Table: mean nearest-neighbour distance, density and band gap of crystals that contain germanium

This table holds the calculated mean nearest-neighbour distance, density and band gap of 14 crystals that contain germanium. The calculations were done in SIESTA at the PBEsol+D3(BJ) level. Keep in mind that the mean atomic mass comes from the chemical formula, not from the calculations.

| crystal | mean nearest-neighbour distance (Å) | density (g/cm³) | mean atomic mass (u) | band gap (eV) |
|---|---|---|---|---|
| Mg2Ge (antifluorite) | 2.736 | 3.192 | 40.41 | 0.24 |
| Si2GeSnO8 (Pm) | 1.836 | 5.579 | 31.29 | 2.01 |
| MgGeO3 (R-3) | 1.910 | 4.898 | 28.99 | 3.66 |
| ZnCu2GeSe4 (I-4) | 2.389 | 5.623 | 72.62 | 0.00 |
| GeSnO4 (Pmmm) | 1.964 | 6.395 | 42.56 | 0.26 |
| GeSnO4 (I4_1md) | 1.926 | 6.421 | 42.56 | 0.57 |
| GeSiC2 (P3m1) | 1.909 | 4.668 | 31.18 | 2.18 |
| MgZnGe2As4 (I-4) | 2.453 | 4.783 | 66.83 | 0.41 |
| SiGeSn2O8 (Pmmm) | 1.913 | 6.071 | 38.84 | 0.64 |
| GeSn3O8 (Immm) | 1.982 | 6.590 | 46.40 | 0.44 |
| ZnGeO3 (R-3) | 1.907 | 6.270 | 37.20 | 2.34 |
| GeSnO4 (Cmmm) | 1.938 | 6.457 | 42.56 | 0.49 |
| SiGeN2O (Cm) | 1.721 | 3.867 | 28.95 | 3.62 |
| CdGeO3 (R-3) | 1.965 | 6.824 | 46.61 | 1.52 |

The band gap and the mean nearest-neighbour distance tend to move in opposite directions: where the band gap is larger, the mean nearest-neighbour distance is usually smaller. This does not hold for MgGeO3 and Si2GeSnO8. The band gap of MgGeO3 is larger (3.66 eV against 2.01 eV), but its mean nearest-neighbour distance of 1.910 Å is larger than the 1.836 Å of Si2GeSnO8.